# Crystals that contain platinum: calculated formation energy and longitudinal speed of sound

The formation energy and longitudinal speed of sound shown below for 15 crystals that contain platinum were calculated with PET-OMAD-S, with every run done in UPET 0.3.1.

```
crystal,formation energy (eV/atom),longitudinal speed of sound (km/s)
AgPtW2 (Pmm2),0.2296,4.6
Pt3Ir (Cu3Au type),0.0633,4.4
CuPtMo6 (Pm-3),-0.0107,5.8
PdPtTe2 (R3m),-0.2683,3.0
PdPtSe4 (Pca2_1),-0.2692,3.8
NaPt2 (cubic Laves),-0.2815,4.2
PtMo (Pmma),-0.3557,5.4
ZnPtSn2 (P-3m1),-0.3601,3.3
AlCuAgPt (P4/mmm),-0.3987,4.4
Pt4SiGe (C2/m),-0.5704,4.2
TiPtSiGe (P2_1),-0.5918,4.8
NbPt (Pmma),-0.6542,4.9
CaHfPt2 (Amm2),-0.8699,3.5
YSc3Pt4Sb4 (P-43m),-1.1893,4.5
Rb2PtCl4 (P4/mmm),-1.3817,2.4
```

The longitudinal speed of sound and the formation energy appear to vary independently here. At the two ends of the formation energy range stand AgPtW2, at the top with 0.2296 eV/atom, and Rb2PtCl4, at the bottom with −1.3817 eV/atom.